Using SevenNet-l3i5 in SevenNet, the maximum zone-centre phonon frequency without LO shift and longitudinal speed of sound were calculated for 15 crystals of space group Immm, and these values make up the table below.

```json
[
  {"crystal": "Zr2HfN3", "max. phonon at Γ, no LO shift (cm⁻¹)": 477.0, "longitudinal speed of sound (km/s)": 6.695},
  {"crystal": "AlMo3", "max. phonon at Γ, no LO shift (cm⁻¹)": 279.5, "longitudinal speed of sound (km/s)": 5.814},
  {"crystal": "WSi3O8", "max. phonon at Γ, no LO shift (cm⁻¹)": 941.7, "longitudinal speed of sound (km/s)": 8.147},
  {"crystal": "Co2Ni3Si10", "max. phonon at Γ, no LO shift (cm⁻¹)": 418.3, "longitudinal speed of sound (km/s)": 6.665},
  {"crystal": "Ni2Pd", "max. phonon at Γ, no LO shift (cm⁻¹)": 214.7, "longitudinal speed of sound (km/s)": 5.061},
  {"crystal": "CuAg2PtSn2", "max. phonon at Γ, no LO shift (cm⁻¹)": 158.8, "longitudinal speed of sound (km/s)": 2.999},
  {"crystal": "Zr2ZnNiGe2", "max. phonon at Γ, no LO shift (cm⁻¹)": 268.6, "longitudinal speed of sound (km/s)": 5.039},
  {"crystal": "Hf3V2N5", "max. phonon at Γ, no LO shift (cm⁻¹)": 513.3, "longitudinal speed of sound (km/s)": 5.752},
  {"crystal": "LaCr2B6", "max. phonon at Γ, no LO shift (cm⁻¹)": 877.6, "longitudinal speed of sound (km/s)": 8.224},
  {"crystal": "CoMo3", "max. phonon at Γ, no LO shift (cm⁻¹)": 222.4, "longitudinal speed of sound (km/s)": 5.509},
  {"crystal": "RuSi3O8", "max. phonon at Γ, no LO shift (cm⁻¹)": 856.0, "longitudinal speed of sound (km/s)": 10.014},
  {"crystal": "Sc4InN5", "max. phonon at Γ, no LO shift (cm⁻¹)": 607.7, "longitudinal speed of sound (km/s)": 8.227},
  {"crystal": "Zr2NbO6", "max. phonon at Γ, no LO shift (cm⁻¹)": 576.1, "longitudinal speed of sound (km/s)": 7.776},
  {"crystal": "Mg5Zn2O7", "max. phonon at Γ, no LO shift (cm⁻¹)": 575.9, "longitudinal speed of sound (km/s)": 7.789},
  {"crystal": "RuGe3O8", "max. phonon at Γ, no LO shift (cm⁻¹)": 764.9, "longitudinal speed of sound (km/s)": 7.665}
]
```

The maximum zone-centre phonon frequency without LO shift ranges from 158.8 cm⁻¹ for CuAg2PtSn2, which has the lowest maximum zone-centre phonon frequency without LO shift, up to 941.7 cm⁻¹ for WSi3O8, which has the highest maximum zone-centre phonon frequency without LO shift. Crystals with a higher longitudinal speed of sound tend to have a higher maximum zone-centre phonon frequency without LO shift as well, although this is a general tendency and not a strict rule. When Co2Ni3Si10 and Hf3V2N5 are compared, the tendency is reversed: Co2Ni3Si10 has the higher longitudinal speed of sound, 6.665 km/s against 5.752 km/s, yet its maximum zone-centre phonon frequency without LO shift is lower, 418.3 cm⁻¹ against 513.3 cm⁻¹. This is not the only exception, as the values for RuSi3O8 and WSi3O8 show too: at 10.014 km/s, the longitudinal speed of sound of RuSi3O8 is higher than the 8.147 km/s of WSi3O8, but the maximum zone-centre phonon frequency without LO shift of RuSi3O8, 856.0 cm⁻¹, is lower than the 941.7 cm⁻¹ of WSi3O8. Taking only the 5 crystals that contain oxygen, the mean maximum zone-centre phonon frequency without LO shift is 742.9 cm⁻¹, while for the remaining crystals it is 403.8 cm⁻¹.